This table holds the volume per atom, elastic constant C44, transverse speed of sound and shear modulus of 12 crystals that contain tungsten. The numbers come from PET-MAD-S 1.6 calculations run in UPET.

| crystal | structure | volume per atom (Å³) | C44 (GPa) | transverse speed of sound (km/s) | shear modulus (GPa) |
|---|---|---|---|---|---|
| WSe3 | P6/mmm | 31.193 | 6 | 2.1 | 25.22 |
| Ba2MgWSe6 | Fm-3m | 26.533 | 23 | 2.0 | 25.03 |
| CaWO4 | I4_1/amd | 15.079 | 27 | 2.4 | 30.33 |
| Ba2ZnWS6 | Fm-3m | 22.668 | 33 | 2.4 | 29.48 |
| WS2O | P6/mmm | 22.302 | 37 | 3.7 | 66.51 |
| Ti3W2MoSi3 | I4mm | 14.979 | 59 | 2.8 | 69.16 |
| RuWN | P4/nmm | 11.482 | 60 | 2.9 | 119.84 |
| KWN2F | P4/mmm | 13.175 | 76 | 4.0 | 110.40 |
| TaRuWC | P-6m2 | 13.226 | 85 | 2.8 | 119.84 |
| ZrTi2WC4 | I-4m2 | 10.877 | 132 | 4.6 | 167.43 |
| WSiGe | I4mm | 14.176 | 152 | 3.7 | 151.44 |
| W2MoSi3Ge3 | I4mm | 14.165 | 162 | 4.0 | 157.50 |

WSe3 has the lowest elastic constant C44 of all entries. W2MoSi3Ge3 has the highest elastic constant C44. As a rule, a higher elastic constant C44 comes with a higher shear modulus. There may be exceptions. Take Ba2MgWSe6 and WSe3. The elastic constant C44 of Ba2MgWSe6 is higher (23 GPa vs. 6 GPa), but its shear modulus is lower (25.03 GPa vs. 25.22 GPa). This goes against the trend. Take the 3 crystals that contain silicon. On average, their elastic constant C44 is 124 GPa. The other crystals average 53 GPa.